### Calculated Poisson's ratio, longitudinal speed of sound, formation energy and transverse speed of sound of crystals of space group Amm2

This section reports calculated Poisson's ratio, longitudinal speed of sound, formation energy and transverse speed of sound for 13 crystals of space group Amm2. All values were obtained with PET-OMat-S as implemented in UPET.

| crystal | Poisson's ratio | longitudinal speed of sound (km/s) | formation energy (eV/atom) | transverse speed of sound (km/s) |
|---|---|---|---|---|
| ScNbGe2 | 0.351 | 4.93 | −0.4070 | 2.4 |
| Ta2MoCN2 | 0.273 | 6.59 | −0.7421 | 3.7 |
| GaIn3P4 | 0.275 | 4.88 | −0.2584 | 2.7 |
| La2Zn6Ge2Sn | 0.272 | 4.07 | −0.4189 | 2.3 |
| Ti3Nb2VN6 | 0.288 | 8.46 | −1.3667 | 4.6 |
| Hf3WSi8 | 0.278 | 5.21 | −0.3862 | 2.9 |
| Fe7Ni2W | 0.337 | 5.12 | 0.0337 | 2.5 |
| Y4Mg2Ni2CuAg | 0.338 | 4.17 | −0.3505 | 2.1 |
| Si7Ge | 0.217 | 7.75 | 0.0078 | 4.7 |
| TiTaCo12W2 | 0.262 | 5.82 | −0.1676 | 3.3 |
| Co3Cu3W2 | 0.339 | 5.06 | 0.2232 | 2.5 |
| NiAgPdSn | 0.411 | 3.89 | −0.1827 | 1.5 |
| FeCoNi6B4 | 0.324 | 6.86 | −0.2532 | 3.5 |

The formation energy ranges from −1.3667 eV/atom for Ti3Nb2VN6 to 0.2232 eV/atom for Co3Cu3W2. No clear relation between the Poisson's ratio and the formation energy can be seen in this table. The 4 crystals that contain tungsten have a mean formation energy of −0.0742 eV/atom, compared with −0.4413 eV/atom for the remaining ones.